Crystals that contain barium: volume per atom, density of states near the Fermi level and formation energy

This table lists the volume per atom, density of states near the Fermi level and formation energy of 11 crystals that contain barium. We calculate all values with PBE in GPAW 26.7.0. PBE usually gives volumes slightly larger than measured ones, and so densities slightly too low.

| crystal | structure | volume per atom (Å³) | DOS within 0.2 eV of the Fermi level (states/eV per atom) | formation energy (eV/atom) |
|---|---|---|---|---|
| BaCu | CsCl type | 31.34 | 1.0 | 0.06 |
| Ba3Sr2Bi3 | P-4m2 | 43.67 | 0.6 | −0.66 |
| BaAlSi | P-6m2 | 27.95 | 0.5 | −0.39 |
| BaLaZn2Ge2 | P-6m2 | 25.71 | 0.4 | −0.59 |
| Ba2CuTeO2 | P4/mmm | 22.81 | 0.4 | −1.66 |
| Ba2HfCrO6 | P4/mmm | 13.72 | 0.4 | −2.76 |
| Ba2ZrHfTe6 | P-3m1 | 34.88 | 0.4 | −1.16 |
| BaSrNb2O6 | P4/mmm | 13.66 | 0.3 | −2.84 |
| Ba2Hf2Te3Se3 | P-6m2 | 32.23 | 0.3 | −1.35 |
| BaSrCu2O4 | Amm2 | 16.04 | 0.2 | −1.63 |
| Ba2NbBiO6 | P4/mmm | 16.17 | 0.1 | −2.32 |

The volume per atom and the formation energy tend to rise together: a larger volume per atom usually comes with a higher formation energy. Ba3Sr2Bi3 and BaCu run against this tendency: Ba3Sr2Bi3 has the larger volume per atom (43.67 Å³ against 31.34 Å³), yet its formation energy is lower (−0.66 eV/atom against 0.06 eV/atom). The volume per atom of Ba2ZrHfTe6 (34.88 Å³) is larger than that of BaAlSi (27.95 Å³), and still the formation energy of Ba2ZrHfTe6, −1.16 eV/atom, is lower than the −0.39 eV/atom of BaAlSi. This pair also runs against the tendency. The 5 crystals that contain oxygen have a mean formation energy of −2.24 eV/atom. The others average −0.68 eV/atom. BaSrNb2O6 shows the lowest formation energy (−2.84 eV/atom), while BaCu shows the highest (0.06 eV/atom).